Using VASP with LDA, we calculated the maximum atomic spin moments of 16 crystals that contain palladium, and the results are collected in the table. Prior to these calculations, PBE was used to relax the structures. Only the formula is needed for the mean atomic mass, so it is not a result of the calculations.

| crystal | mean atomic mass (u) | max. spin moment of an atom (μB) |
|---|---|---|
| Fe2CoPd (I4/mmm) | 69 | 2.662 |
| InFePd6 (P4/mmm) | 101 | 3.181 |
| NiAgAuPd (Cm) | 117 | 0.363 |
| Ni3Pd (Cu3Au type) | 71 | 0.697 |
| Ni5Pd3 (I4/mmm) | 77 | 0.781 |
| Co2Cu4PdPt (P4mm) | 84 | 1.707 |
| FeAuPd6 (P4/mmm) | 111 | 3.204 |
| MnFeCoPd (P4mm) | 69 | 3.194 |
| FeAgPd6 (P4/mmm) | 100 | 3.188 |
| Fe2CoPd (Amm2) | 69 | 2.777 |
| CoNi2Pd (F-43m) | 71 | 1.908 |
| Co5AgPd (P2_1/m) | 73 | 1.689 |
| MnCoPdPt (Pmm2) | 104 | 3.448 |
| Fe2CoPd (P4/mmm) | 69 | 2.754 |
| Co5Pd2 (R-3m) | 73 | 1.724 |
| Co5Pd3Si2Ge2 (Pmm2) | 68 | 0.444 |

Between mean atomic mass and maximum atomic spin moment, the table shows no evident link. Values of maximum atomic spin moment range from 0.363 μB for NiAgAuPd up to 3.448 μB for MnCoPdPt. The 7 crystals that contain iron have a mean maximum atomic spin moment of 2.994 μB, the others one of 1.418 μB.